## Calculated minimum direct gap and layer spacing for sheets that contain tellurium

For 11 sheets that contain tellurium, the minimum direct gap and layer spacing were calculated with PBE+D3(BJ) using VASP, and the results are collected below.

```
crystal                               form  minimum direct gap (eV)  layer spacing (Å)
TeO2                              2 layers                      2.3             6.0100
Al2TeSe      turned 180°, Se over a hollow                      1.8             8.3208
W4TeS7                            2 layers                      1.1             6.3291
Sc2Te2Se              parallel, Te over Sc                      1.0             9.8597
GaInTe2         parallel, Te over a hollow                      0.9             8.4987
BiAsTeSe2             parallel, Te over Bi                      0.6             9.7887
BiSbTe2Se          turned 180°, Te over Sb                      0.6            10.0515
Bi3SbTe4Se2                       2 layers                      0.5             9.9562
Sb2Te2Se              parallel, Te over Se                      0.4            10.8518
SbAsTeSe2                         3 layers                      0.3             9.3628
BiSb3Te6                          3 layers                      0.3            10.0722
```

The layer spacing ranges from 6.0100 Å for TeO2 up to 10.8518 Å for Sb2Te2Se. As a rule, the layer spacing goes down as the minimum direct gap goes up, though not in every case. It does not hold for BiSbTe2Se and SbAsTeSe2. Here the crystal with the larger minimum direct gap, BiSbTe2Se (0.6 eV against 0.3 eV), is also the one whose layer spacing is larger (10.0515 Å against 9.3628 Å). Splitting the table helps here: 7 crystals contain selenium, with a mean layer spacing of 9.7416 Å, against 7.7275 Å for the others.